The values in the table below are the birefringences of 15 crystals that contain oxygen, calculated with LDA using Quantum ESPRESSO. Before these calculations, the structures were relaxed with PBEsol. The column with the mean atomic mass needs no calculation, as it is fixed by the formula.

```
crystal   structure  birefringence, extraordinary less ordinary index  mean atomic mass (u)
BaO2         I4/mmm                                              0.08                    56
SrO2         I4/mmm                                              0.08                    40
SiO2         P3_221                                              0.01                    20
CO2        P4_12_12                                              0.01                    15
MgO       rock salt                                              0.00                    20
BeO       rock salt                                              0.00                    13
LiAlO2         R-3m                                             -0.05                    16
YClO         P4/nmm                                             -0.06                    47
PbTiO3         P4mm                                             -0.11                    61
ZrO2       P4_2/nmc                                             -0.13                    41
RbScO2         R-3m                                             -0.14                    41
HfTiO4        I-4m2                                             -0.14                    48
BaSb2O6       P-31m                                             -0.15                    53
NaNO3          R-3c                                             -0.23                    17
BaTiB2O6        R-3                                             -0.26                    30
```

The mean birefringence is -0.17 for the 3 crystals that contain titanium and -0.05 for all the others. In this set of crystals, knowing the birefringence tells you little about the mean atomic mass.